Computed ionisation energy, electron affinity, band gap and mean nearest-neighbour distance for films with (110) faces that contain sulfur

The table below lists the ionisation energy, electron affinity, band gap and mean nearest-neighbour distance of 11 films with (110) faces that contain sulfur, all calculated with PBE in Quantum ESPRESSO 7.5.

| crystal | crystal structure | film | ionisation energy (eV) | electron affinity (eV) | band gap (eV) | mean nearest-neighbour distance (Å) |
|---|---|---|---|---|---|---|
| SnS2(110) | Fd-3m | 7.9 Å | 6.00 | 5.04 | 1.0 | 2.5425 |
| Cd2TeS(110) | – | 9 Å, S at the surface | 5.43 | 4.46 | 1.0 | 2.6149 |
| CdS(110) | zinc blende | 10.5 Å | 5.97 | 4.44 | 1.5 | 2.5224 |
| Si5S8O2(110) | – | 10 Å, O at the surface | 7.48 | 4.40 | 3.1 | 1.9812 |
| SiS2(110) | I-42d | 10.0 Å | 6.75 | 4.30 | 2.5 | 2.0950 |
| Pb6SeS5(110) | P2/m | 7.4 Å | 5.10 | 4.11 | 1.0 | 2.7390 |
| BeS(110) | zinc blende | 15.5 Å | 6.47 | 3.69 | 2.8 | 2.0816 |
| SnPb2S3(110) | I4/mmm | 11.9 Å | 4.35 | 3.18 | 1.2 | 2.6942 |
| PbS(110) | rock salt | 4.2 Å | 4.83 | 3.05 | 1.8 | 2.7303 |
| Sr2SeS(110) | P4/mmm | 9.3 Å | 4.55 | 2.07 | 2.5 | 3.0324 |
| BaS(110) | rock salt | 13.7 Å | 3.85 | 1.92 | 1.9 | 3.0900 |

A larger mean nearest-neighbour distance mostly goes with a lower ionisation energy in this table, although the trend is not strict. Not every crystal fits, though. Pb6SeS5(110) has a larger mean nearest-neighbour distance than SnPb2S3(110) (2.7390 Å against 2.6942 Å), yet a higher ionisation energy (5.10 eV against 4.35 eV). Of all the crystals in the table, BaS(110) has the largest mean nearest-neighbour distance at 3.0900 Å, while Si5S8O2(110) has the smallest mean nearest-neighbour distance at 1.9812 Å.